The values of formation energy and volume per atom shown here for 9 crystals of space group P3m1 were obtained from calculations with MACE-MPA-0, run in MACE.

| crystal | formation energy (eV/atom) | volume per atom (Å³) |
|---|---|---|
| TaCr3CN3 | −0.41 | 9.2 |
| Cu4SiGeO8 | −1.25 | 11.0 |
| Co3Ni3WMo | −0.07 | 11.8 |
| Li3Ag3SbAs | −0.31 | 19.2 |
| AlIn3P2N2 | −0.15 | 19.3 |
| Ni2Au4Pd3Sb3 | 0.07 | 20.3 |
| MgZn2S3 | −1.01 | 21.2 |
| Zn2TeSe | −0.58 | 26.7 |
| Zn2Pb2SeS3 | −0.53 | 28.0 |

Sorting the crystals by volume per atom does not bring any clear order into their formation energies.